Listed below are 8 platinum-doped crystals that contain ruthenium together with their change in volume per atom and substitution energy. All values were calculated with PBEsol using VASP.

\begin{tabular}{lrrrr}
\hline
crystal & crystal structure & defect & change in volume (\%) & substitution energy (eV) \\
\hline
RuSb2 & Pnnm & Pt-doped, cell of 24 atoms & 1.250 & -0.397 \\
NiRuGe2 & Pmn2\_1 & Pt-doped, cell of 32 atoms & 1.099 & -0.026 \\
NbAl2Ru & I-4m2 & Pt-doped, cell of 32 atoms & 0.647 & -0.559 \\
ThRu2 & I4\_1/amd & Pt-doped, +1\% biaxial strain in the (001) plane, cell of 24 atoms & 0.330 & -1.321 \\
IrRu & R-3m & Pt-doped, cell of 32 atoms & 0.328 & -0.046 \\
Al4RhRu3 & Im-3m & Pt-doped, cell of 32 atoms & 0.293 & -0.345 \\
IrRu5 & R32 & Pt-doped, cell of 24 atoms & 0.253 & 0.279 \\
Al2NiAgRu & I4mm & Pt-doped, cell of 25 atoms & -0.620 & -1.095 \\
\hline
\end{tabular}

Between change in volume per atom and substitution energy, no clear connection can be made out for these crystals. The substitution energy of Pt-doped IrRu5, 0.279 eV, is the highest value in the table. At the other end, -1.321 eV is obtained for Pt-doped ThRu2. For Pt-doped ThRu2 and Pt-doped IrRu, almost equal values of change in volume per atom are found, 0.330 % and 0.328 %, while the substitution energy differs clearly: -1.321 eV against -0.046 eV.